The following table gives band gaps for 15 crystals that contain sulfur. The values were obtained with PBE0, as implemented in VASP 6.6.1. The geometries were taken from an earlier relaxation with r2SCAN. Mean atomic masses are obtained from the chemical formula, not from the calculations.

```
crystal        structure  mean atomic mass (u)  band gap (eV)
NaLiH2S2              Pm                  16.0           5.29
Sc2BeP2S           P-6m2                  32.2           1.88
MgSc2S4           spinel                  34.6           3.32
Li2MgSnS4             Pc                  35.6           4.41
Sc2CdS4              I-4                  47.2           4.17
Mg6Se5S               R3                  47.7           4.44
GaInS3               R3c                  56.1           1.96
GaInCdS4            Ama2                  60.7           2.99
MgAg2SnS4           Ama2                  60.9           2.13
Zr2Hf2SeS7            Cm                  70.2           1.90
Ta2S5               C2/c                  74.6           1.61
Cu2PbS2           I4/mmm                  79.7           1.60
CsTaS3            P6_3mc                  82.0           1.97
Mg3Pb5SeS7           R3m                  88.3           1.01
CdHg5Te2Se2S2         C2                 132.7           0.59
```

In general, the mean atomic mass is lower where the band gap is larger. The tendency fails for GaInCdS4 and Sc2BeP2S. Although GaInCdS4 has the larger band gap, 2.99 eV against 1.88 eV, its mean atomic mass of 60.7 u is higher than the 32.2 u of Sc2BeP2S. Of the crystals listed, NaLiH2S2 has the largest band gap (5.29 eV) and CdHg5Te2Se2S2 the smallest (0.59 eV).